Calculated bulk modulus and volume per atom of crystals of space group Pmm2 that contain platinum

We calculated the bulk modulus and volume per atom of 10 crystals of space group Pmm2 that contain platinum. The method was EAM, and the program was LAMMPS 22 Jul 2025. The mean atomic mass needs no calculation. The formula fixes it.

| crystal | bulk modulus (GPa) | mean atomic mass (u) | volume per atom (Å³) |
|---|---|---|---|
| FeCoNi2PdPt3 | 209.17 | 115.48 | 12.79 |
| Fe2CoNi2Pt3 | 195.07 | 109.16 | 12.23 |
| Fe2Ni3Pt3 | 188.67 | 109.13 | 12.20 |
| CoNi2Cu6Pt3 | 180.11 | 95.24 | 11.71 |
| Fe3Ni4Pd2Pt3 | 178.89 | 100.03 | 12.56 |
| Fe2NiPt | 174.31 | 91.37 | 11.74 |
| Fe3Ni4Pd4Pt | 170.50 | 85.26 | 12.67 |
| Fe3Co4Ni4Pt | 168.04 | 69.43 | 11.34 |
| Fe2Ni2Pd3Pt | 165.90 | 92.93 | 13.08 |
| Fe4Ni2PdPt | 154.67 | 80.28 | 12.09 |

As a rule, the mean atomic mass is higher where the bulk modulus is higher. The rule does not always hold. Compare Fe3Ni4Pd4Pt and Fe2Ni2Pd3Pt: bulk modulus 170.50 GPa and 165.90 GPa, mean atomic mass 85.26 u and 92.93 u. Here the crystal with the higher bulk modulus has the lower mean atomic mass, against the trend. Of the crystals here, 4 contain cobalt. For them the mean bulk modulus is 188.10 GPa, against 172.16 GPa for the others.